# Crystals of space group Im-3: lattice parameter a and density

For this report I calculated the lattice parameter a and density of 15 crystals of space group Im-3, using PBEsol in VASP, and the results are gathered in the table below. It should be said that the mean atomic mass is taken from the formula and is not an output of the calculations.

| crystal | a (Å) | density (g/cm³) | mean atomic mass (u) |
|---|---|---|---|
| Cu12W | 6.85 | 9.785 | 73 |
| CaCu4Sb12 | 9.39 | 7.049 | 103 |
| LaOs4As12 | 8.54 | 9.582 | 106 |
| Ti4Zn3SnO12 | 7.46 | 5.576 | 35 |
| SrCu7O12 | 7.26 | 6.290 | 36 |
| NiAs3 | 8.29 | 6.615 | 71 |
| Zr4Zn3SnO12 | 7.83 | 6.020 | 44 |
| IrBi3 | 9.67 | 12.028 | 205 |
| Co12W | 6.62 | 10.206 | 69 |
| NiSb3 | 9.11 | 7.442 | 106 |
| TiAl12 | 7.59 | 2.820 | 29 |
| Ga12W | 7.55 | 7.885 | 79 |
| LaRu4Sb12 | 9.27 | 8.366 | 118 |
| Al12W | 7.54 | 3.933 | 39 |
| Mg3Hf4SnO12 | 7.78 | 7.737 | 55 |

In most cases a higher density goes with a higher mean atomic mass. One exception concerns Co12W and NiSb3. The density is higher for Co12W (10.206 g/cm³) than for NiSb3 (7.442 g/cm³), while the mean atomic mass of Co12W, at 69 u, is lower than that of NiSb3, at 106 u. Because density is the mean atomic mass divided by the volume per atom, the lower density of NiSb3 follows from its larger volume per atom (23.7 Å³, against 11.2 Å³ for Co12W), which outweighs its heavier atoms. The density is highest for IrBi3, at 12.028 g/cm³, and lowest for TiAl12, at 2.820 g/cm³.